# Crystals of space group P3m1 that contain sulfur: volume per atom, formation energy and density

For 12 crystals of space group P3m1 that contain sulfur we have calculated the volume per atom, formation energy and density with PBE+D3(BJ), using VASP, and the results are collected in the following table. The mean atomic mass listed in the table follows from the formula of each crystal and does not depend on the calculations.

```
crystal     volume per atom (Å³)  mean atomic mass (u)  formation energy (eV/atom)  density (g/cm³)
Ga2In2Se3S                  26.1                 79.76                       -0.51             5.08
W4TeS7                      18.2                 90.62                       -0.81             8.29
KGaSeS                      28.5                 54.96                       -0.20             3.20
Ta2Te2SeS                   22.5                121.36                       -0.62             8.96
TaW3Se6S2                   19.6                105.87                       -0.69             8.99
Sb2Te2S                     28.5                106.16                       -0.18             6.19
WMoSe2S2                    18.5                 83.64                       -0.79             7.51
Cd4TeSe2S                   29.2                 95.91                       -0.50             5.46
HfTi2SeS5                   19.7                 57.05                       -1.44             4.81
Ge2TeSeS2                   21.8                 69.33                       -0.17             5.28
Ge2SeS3                     19.9                 53.40                       -0.28             4.46
WSnSeS3                     20.1                 79.62                       -0.42             6.57
```

Of the crystals in the table, TaW3Se6S2 has the highest density, 8.99 g/cm³, and KGaSeS the lowest, 3.20 g/cm³. The table suggests that the mean atomic mass generally follows the density: crystals whose density is higher mostly have a mean atomic mass that is higher too. The tendency does not hold for W4TeS7 and Sb2Te2S. With a higher density (8.29 g/cm³ against 6.19 g/cm³), W4TeS7 still has a lower mean atomic mass (90.62 u against 106.16 u). One might expect Sb2Te2S, with its heavier atoms, to be denser than W4TeS7. It is less dense because its volume per atom is 28.5 Å³, compared with 18.2 Å³ for W4TeS7, and density is the mean atomic mass divided by this volume. Averaging over the 4 crystals that contain tungsten, we obtain a density of 7.84 g/cm³, whereas the rest of the table gives 5.43 g/cm³.